**Films with (010) faces: ionisation energy, electron affinity and band gap**

This brief covers 8 films with (010) faces. Their ionisation energy, electron affinity and band gap, as listed in the table, were calculated with PBE0@PBE in GPAW. The crystal structures had been relaxed beforehand with PBEsol.

```json
[
  {"crystal": "YIn2N3(010)", "crystal structure": "Immm", "film": "4.8 Å", "ionisation energy (eV)": 4.97, "electron affinity (eV)": 2.940, "band gap (eV)": 2.026},
  {"crystal": "LiAsSe2(010)", "crystal structure": "Cc", "film": "10.8 Å", "ionisation energy (eV)": 5.91, "electron affinity (eV)": 3.816, "band gap (eV)": 2.092},
  {"crystal": "MgGeN2(010)", "crystal structure": "Pna2_1", "film": "10.0 Å", "ionisation energy (eV)": 6.76, "electron affinity (eV)": 2.617, "band gap (eV)": 4.146},
  {"crystal": "MgSiN2(010)", "crystal structure": "Pna2_1", "film": "16.2 Å", "ionisation energy (eV)": 6.81, "electron affinity (eV)": 1.733, "band gap (eV)": 5.079},
  {"crystal": "Nb2O5(010)", "crystal structure": "Pmmn", "film": "12.9 Å", "ionisation energy (eV)": 7.36, "electron affinity (eV)": 3.550, "band gap (eV)": 3.814},
  {"crystal": "ZrHfO4(010)", "crystal structure": "Pmmn", "film": "7.1 Å", "ionisation energy (eV)": 7.39, "electron affinity (eV)": 1.240, "band gap (eV)": 6.145},
  {"crystal": "LiGaS2(010)", "crystal structure": "Pna2_1", "film": "3.9 Å", "ionisation energy (eV)": 7.71, "electron affinity (eV)": 2.710, "band gap (eV)": 5.003},
  {"crystal": "HfSiO4(010)", "crystal structure": "Cmmm", "film": "6.5 Å", "ionisation energy (eV)": 9.04, "electron affinity (eV)": 4.366, "band gap (eV)": 4.673}
]
```

Of all entries, the ionisation energy is highest for HfSiO4(010), at 9.04 eV, and lowest for YIn2N3(010), at 4.97 eV. A larger band gap is, for the most part, accompanied by a higher ionisation energy. The tendency does not hold for MgSiN2(010) compared with HfSiO4(010). Although the band gap of MgSiN2(010) is larger, 5.079 eV as opposed to 4.673 eV, its ionisation energy of 6.81 eV is lower than the 9.04 eV of HfSiO4(010). A mean ionisation energy of 7.93 eV is found for the 3 entries that contain oxygen, as against 6.43 eV for the others.